Crystals of space group P4/mmm and their maximum zone-centre phonon frequency without LO shift, volume per atom and formation energy

In this section we compare 10 crystals of space group P4/mmm. With r2SCAN in VASP 6.6.1, we calculate their maximum zone-centre phonon frequency without LO shift, volume per atom and formation energy, which the table lists.

```
crystal  max. phonon at Γ, no LO shift (cm⁻¹)  volume per atom (Å³)  formation energy (eV/atom)
LuMgNO                                  544.6                 11.92                     -2.4233
NiRu                                    234.9                 12.08                      0.1803
TaCo2Ru                                 243.8                 12.71                     -0.1042
PdRu                                    206.3                 14.21                      0.2891
PtRu                                    204.9                 14.40                      0.0757
Ga2Cu                                   246.8                 15.20                     -0.0775
In2Co                                   230.6                 19.22                      0.0346
ZrHfSi2                                 355.2                 19.37                     -0.6757
BaPd2P2                                 343.9                 20.89                     -0.9042
CdPbS2                                  180.2                 23.51                     -0.6313
```

Most crystals follow one pattern here: the higher the formation energy, the lower the maximum zone-centre phonon frequency without LO shift. The trend breaks for NiRu and CdPbS2. Although the formation energy of NiRu is higher (0.1803 eV/atom, compared with -0.6313 eV/atom for CdPbS2), the maximum zone-centre phonon frequency without LO shift of NiRu is higher (234.9 cm⁻¹, compared with 180.2 cm⁻¹). LuMgNO has the highest maximum zone-centre phonon frequency without LO shift in the table (544.6 cm⁻¹), and CdPbS2 has the lowest maximum zone-centre phonon frequency without LO shift (180.2 cm⁻¹). Here only one element changes, each time to the one below it in the same group, and the maximum zone-centre phonon frequency without LO shift drops every time (NiRu 234.9 cm⁻¹, PdRu 206.3 cm⁻¹, PtRu 204.9 cm⁻¹). The mean maximum zone-centre phonon frequency without LO shift is 222.5 cm⁻¹ for the 4 crystals that contain ruthenium, compared with 316.9 cm⁻¹ for the rest of the table.